Outward shift of the neighbours and maximum shift of a host atom in point defects in crystals that contain silicon

The outward shift of the neighbours and maximum shift of a host atom of 11 point defects in crystals that contain silicon were calculated with PBE in the unnamed code and are tabulated below.

```
crystal,crystal structure,defect,mean outward shift of neighbours (Å),max. shift of a host atom (Å)
NiPtSi2,Pmn2_1,"Ni vacancy, cell of 31 atoms",-0.04,0.1
SiO2,P3_221,"Si vacancy, cell of 26 atoms",-0.09,0.5
Ti2Si3Ge,C2,"Si-on-Ti antisite (next to 3 Ge and 7 Si), cell of 36 atoms",0.05,0.1
Si3Ge2,Imm2,"Si vacancy (site 3 of 6), cell of 29 atoms",-0.14,0.2
Co2PtSi6,Immm,"Co vacancy, cell of 35 atoms",-0.06,0.1
Si3Ge3Sn2,Cm,"Si vacancy (site 3 of 3), cell of 31 atoms",-0.34,1.1
Si3Sn,P-4m2,"Si vacancy (next to 4 Si), cell of 31 atoms",-0.36,0.4
Pt8Si5Ge3,Pm,"Ge-on-Si antisite (site 2 of 4), cell of 32 atoms",0.06,0.1
SiGe6,R-3m,"Ge-on-Si antisite, cell of 56 atoms",0.04,0.1
NiPdSi2,P2_1/m,"Ni vacancy, cell of 31 atoms",-0.10,0.2
Co3IrSi4,R3,"Ir vacancy, cell of 31 atoms",-0.10,0.2
```

A larger outward shift of the neighbours tends to go with a smaller maximum shift of a host atom. The Si vacancy in SiO2 departs from this: its outward shift of the neighbours is larger than that of the Si vacancy in Si3Ge2 (-0.09 Å against -0.14 Å), yet its maximum shift of a host atom is larger (0.5 Å against 0.2 Å). The Si vacancy in Si3Sn has the smallest outward shift of the neighbours (-0.36 Å), and the Ge-on-Si antisite in Pt8Si5Ge3 the largest (0.06 Å).